Ionisation energy and effective hole mass of sheets that contain sulfur

Take 14 sheets that contain sulfur. Their ionisation energy and effective hole mass, as listed below, were obtained from PBE+D3(BJ) calculations in VASP 6.6.1.

```
crystal,form,ionisation energy (eV),hole mass (mₑ)
Hf3Se2S4,single layer,5.82,0.22
HfS3,single layer,5.88,0.47
Sb4Te3S3,2 layers,4.90,0.46
W2Se3S,single layer,5.17,0.45
WMoS4,2 layers,5.34,0.94
ZrSeS,single layer,5.80,0.20
ZrHf3Se7S,2 layers,5.54,0.19
ZrHf3Se4S4,2 layers,5.69,0.21
Sb4Se3S3,single layer,5.49,0.41
Bi2S2O,2 layers,5.01,0.11
Sb2Te2S,single layer,5.01,0.33
Pd3P2S8,3 layers,6.20,1.20
WS2,4 layers,5.08,0.63
ZrHf3S8,single layer,6.34,0.25
```

Now compare the ionisation energy with the effective hole mass. In this table there is no clear relation between them. ZrHf3S8 has the highest ionisation energy here, 6.34 eV. Sb4Te3S3 has the lowest, 4.90 eV.